Density, minimum direct gap and volume per atom for a set of crystals that contain yttrium

The table below lists the density, minimum direct gap and volume per atom of 13 crystals that contain yttrium, all calculated with LDA in SIESTA.

```
crystal           density (g/cm³)  minimum direct gap (eV)  volume per atom (Å³)
Y2Ge2Te5 (P-3m1)              6.0                     0.88                  29.4
YSc2In2N5 (R-3m)              6.5                     1.06                  12.1
YScInN3 (P3m1)                6.5                     1.97                  12.4
YAl2InN4 (C2/m)               6.1                     1.97                  10.7
Y2Se3 (R-3m)                  5.1                     2.10                  26.8
YAl5N6 (P3m1)                 3.8                     2.54                  11.3
YAlN2 (P3m1)                  4.3                     2.58                  13.8
RbYS2 (R-3m)                  3.9                     2.65                  25.6
KYS2 (R-3m)                   3.3                     2.69                  24.2
NaYS2 (R-3m)                  3.4                     2.84                  21.2
YSc2InO6 (R3)                 5.3                     3.59                  12.2
YF3 (Immm)                    4.3                     7.16                  14.0
KYF4 (R-3m)                   3.8                     7.26                  14.8
```

On the whole, a higher density goes with a smaller minimum direct gap in this table. Compared with YAl5N6, YSc2InO6 has the higher density (5.3 g/cm³ against 3.8 g/cm³). Even so, its minimum direct gap is larger: 3.59 eV against 2.54 eV.